# Comparing change in volume per atom and distance to the site's neighbours among point defects in crystals that contain beryllium

Here we look at 15 point defects in crystals that contain beryllium. Their change in volume per atom and distance to the site's neighbours, as listed below, are results of calculations with PET-OMAD-S, performed in UPET 0.3.1.

```
crystal       crystal structure                      defect  change in volume (%)  mean distance to neighbours (Å)
BeGeAs2                     R3m   P-doped, cell of 28 atoms                  -1.0                            2.339
BeTe                   wurtzite  Bi-doped, cell of 36 atoms                   0.4                            2.445
HfTi3Be4Si4                P2/m  Nb-doped, cell of 24 atoms                   0.5                            2.674
Be2Cd3S5                    R3m  Br-doped, cell of 30 atoms                   1.3                            2.772
CaBe2Ge2                 P4/nmm  Ga-doped, cell of 30 atoms                   0.0                            2.363
Zn2Be3Cd2Te7                R3m                    4.76% As                  -1.1                            2.344
BeSnAs2                   I-42d                      25% In                  -0.2                            2.611
LiBeCuIr                  F-43m  Pt-doped, cell of 32 atoms                   1.0                            2.397
Be2C               antifluorite   P-doped, cell of 24 atoms                   8.6                            2.070
NaBeAs                 P6_3/mmc                      25% Cd                  -0.9                            3.028
Be3P2                      Ia-3  Al-doped, cell of 40 atoms                   1.9                            2.325
ZrBeB                     P-6m2  Ti-doped, cell of 24 atoms                  -2.0                            2.556
LiBe2GePb                P4/nmm  Si-doped, cell of 30 atoms                  -0.9                            2.331
BeSiP2                      R3m                     14.3% B                  -3.1                            2.020
TiBeCo2                 Heusler                       25% W                   1.3                            2.403
```

Among these crystals, the change in volume per atom is largest for P-doped Be2C and smallest for BeSiP2 with 14.3% B, with values of 8.6 % and -3.1 % respectively. Knowing the distance to the site's neighbours of a crystal in this table does not allow a reliable guess at its change in volume per atom.